The table below lists the mean nearest-neighbour distance and band gap of 11 crystals of space group Imm2, calculated with r2SCAN in the unnamed code. The column for mean atomic mass came from the formula alone, not from the calculations.

```
crystal,mean nearest-neighbour distance (Å),band gap (eV),mean atomic mass (u)
W4Si3Ge5,2.62,0.00,99
Cd2HgS3,2.55,0.91,87
HfTaNbC3,2.25,0.00,81
Zn2CdSe3,2.48,1.46,80
GeAs2Te2S2,2.46,0.00,77
ZnCd2S3,2.41,1.77,64
Al6GaInAs8,2.47,1.45,59
Nb3CrN4,2.15,0.00,48
MgZn4S4O,2.19,2.17,43
ScGa2InO6,1.98,3.00,40
LaYAl2O6,1.98,4.67,38
```

The mean band gap was 3.28 eV among the 3 crystals that contain oxygen and 0.70 eV among the rest. The mean atomic mass and the band gap mostly moved in opposite directions: where the mean atomic mass was higher, the band gap was usually smaller. The trend did not hold for Zn2CdSe3 and Nb3CrN4: Zn2CdSe3 had the higher mean atomic mass (80 u, against 48 u for Nb3CrN4), but its band gap, 1.46 eV, was larger than that of Nb3CrN4, 0.00 eV.